**Table of ionisation energy, electron affinity and minimum direct gap: films that contain bismuth**

For 6 films that contain bismuth, ionisation energy, electron affinity and minimum direct gap were calculated with PBE+D3(BJ) in GPAW, and the table gives the results. The structures used here had been relaxed with PBEsol.

```
crystal          crystal structure    film  ionisation energy (eV)  electron affinity (eV)  minimum direct gap (eV)
NaBiS2(11-20)                 R-3m   8.0 Å                     4.8                     3.0                    1.988
BiSb3Te5Se(010)                 Cm   4.3 Å                     4.5                     3.3                    1.251
GaInBiSb(11-20)                R3m   4.5 Å                     4.6                     3.7                    1.194
SrBiSbO6(11-20)               P312  10.9 Å                     7.0                     5.9                    1.092
CdSnBiSb(11-20)                R3m   4.7 Å                     4.5                     3.9                    0.690
ZnSnBi2(11-20)                 R3m   4.6 Å                     4.2                     3.9                    0.613
```

The minimum direct gap is largest for NaBiS2(11-20) and smallest for ZnSnBi2(11-20). A larger minimum direct gap tends to go with a smaller electron affinity, with some exceptions. The tendency fails for SrBiSbO6(11-20) and ZnSnBi2(11-20): minimum direct gap 1.092 eV against 0.613 eV, electron affinity 5.9 eV against 3.9 eV. The crystal with the larger minimum direct gap, SrBiSbO6(11-20), has the larger electron affinity.